UPET calculations with PET-OMAD-S gave the formation energy and mean nearest-neighbour distance of the 13 crystals of space group C2 that contain sulfur in the table. The mean atomic mass is not a calculated result but follows from the formula.

| crystal | formation energy (eV/atom) | mean nearest-neighbour distance (Å) | mean atomic mass (u) |
|---|---|---|---|
| Mg3ZnSe2S2 | -1.163 | 2.4091 | 45.0 |
| SnPbSeS | -0.489 | 2.8743 | 109.2 |
| ZnHgSnSe2S2 | -0.403 | 2.4104 | 86.7 |
| In2Cu2Te3S | -0.273 | 2.4433 | 96.4 |
| In2Au2Te3S | -0.176 | 2.5467 | 129.8 |
| Ga4Cu2P2SeS3 | -0.513 | 2.3052 | 53.6 |
| MgZn3Se2S2 | -0.879 | 2.3699 | 55.3 |
| SnSeS | -0.386 | 2.6230 | 76.6 |
| AlGa3Ag4S8 | -0.583 | 2.3338 | 57.8 |
| In2Ag2Te3S | -0.254 | 2.5972 | 107.5 |
| Li2In4Bi2Se3S | -0.496 | 2.5789 | 96.7 |
| Cd6TeSe3S2 | -0.547 | 2.5770 | 91.9 |
| BeAg2SiS4 | -0.482 | 2.1714 | 47.6 |

A higher mean atomic mass generally goes with a larger mean nearest-neighbour distance here, though not in every case. An exception: In2Au2Te3S has a higher mean atomic mass than SnSeS (129.8 u against 76.6 u), yet its mean nearest-neighbour distance is smaller (2.5467 Å against 2.6230 Å). The mean nearest-neighbour distance is largest for SnPbSeS (2.8743 Å) and smallest for BeAg2SiS4 (2.1714 Å). Down the group, the mean nearest-neighbour distance shows no steady trend: In2Cu2Te3S 2.4433 Å, In2Ag2Te3S 2.5972 Å, In2Au2Te3S 2.5467 Å.